### Calculated formation energy, mean nearest-neighbour distance and density of crystals of space group I-4m2

For 17 crystals of space group I-4m2, the formation energy, mean nearest-neighbour distance and density were calculated with PET-MAD-S 1.6, using UPET 0.3.1. The table collects the results.

```
crystal     formation energy (eV/atom)  mean nearest-neighbour distance (Å)  density (g/cm³)
MgCuPCl                          −0.59                                 2.47             3.51
SnAs2Se4                         −0.03                                 2.68             5.68
B3AsN2                           −0.31                                 1.69             4.66
AlGa2BiAs2                       −0.32                                 2.53             5.66
GaSi                              0.35                                 2.58             4.85
ZnHg4Te5                         −0.28                                 2.79             7.35
Hg3SeS2                          −0.23                                 2.59             7.54
MgHg4Te5                         −0.39                                 2.83             6.92
GaPb                              0.20                                 2.94             8.86
YSnSbS4                          −0.99                                 2.73             4.35
Zn4CdS5                          −0.98                                 2.36             4.30
ScGaGeS4                         −0.97                                 2.49             3.83
Ga2CuSbS2                        −0.45                                 2.39             4.90
MgCu2SeS2                        −0.66                                 2.30             4.08
MgHg4Se5                         −0.49                                 2.65             6.98
ZnCd2SeS2                        −0.84                                 2.47             4.93
AlIn2As3                         −0.45                                 2.56             5.04
```

There is a tendency for the mean nearest-neighbour distance to be larger in crystals whose density is higher. The tendency does not hold for AlGa2BiAs2 and YSnSbS4. The density of AlGa2BiAs2 is higher (5.66 g/cm³ against 4.35 g/cm³), but its mean nearest-neighbour distance is smaller (2.53 Å against 2.73 Å).

B3AsN2 and MgCuPCl also break the trend. The density of B3AsN2 is higher (4.66 g/cm³ vs. 3.51 g/cm³), but its mean nearest-neighbour distance is smaller (1.69 Å vs. 2.47 Å). The 4 crystals that contain mercury have a mean density of 7.20 g/cm³, the others one of 4.97 g/cm³. The highest density belongs to GaPb (8.86 g/cm³), the lowest density to MgCuPCl (3.51 g/cm³).